**Computed density of states near the Fermi level and work function for films that contain silicon**

Calculations with PBEsol in VASP provided the density of states near the Fermi level and work function of 14 films that contain silicon, which are listed in the table below. Before these calculations, all structures were relaxed with PBE.

```
crystal            crystal structure                     film  DOS within 0.2 eV of the Fermi level (states/eV per atom)  work function (eV)
CdCo2Si(110)                  P4/mmm                    7.9 Å                                                       1.20                 4.6
TiVSi2Ge2(110)                  F222                    8.4 Å                                                       0.79                 4.2
NiSi(100)                       Pnma                    5.2 Å                                                       0.72                 5.0
WSi2(101)                     I4/mmm                    6.0 Å                                                       0.66                 5.1
TiSi(010)                       Pnma                    5.5 Å                                                       0.62                 4.2
ZrTi2TaSi4(010)                    –  14 Å, Ta at the surface                                                       0.57                 3.6
NiSiGe(110)             half-Heusler                    5.9 Å                                                       0.56                 4.9
WSiGe(110)                      Cmcm                   12.1 Å                                                       0.41                 4.6
LaIrSi3(100)                    I4mm                    6.4 Å                                                       0.39                 4.1
Co2NiSi6(10-10)                P-3m1                   13.2 Å                                                       0.38                 4.9
Si2GeC(11-20)                    R3m                    6.9 Å                                                       0.29                 4.5
NiSi2(110)                  fluorite                   11.5 Å                                                       0.27                 4.7
Sr2Ca3Si10(11-20)                  –  10 Å, Sr at the surface                                                       0.25                 3.5
SiGe2C(11-20)                   P3m1                    3.6 Å                                                       0.12                 4.5
```

Among these crystals, CdCo2Si(110) has the highest density of states near the Fermi level, at 1.20 states/eV per atom, and SiGe2C(11-20) the lowest, at 0.12 states/eV per atom. The values in the table reveal no clear connection between work function and density of states near the Fermi level.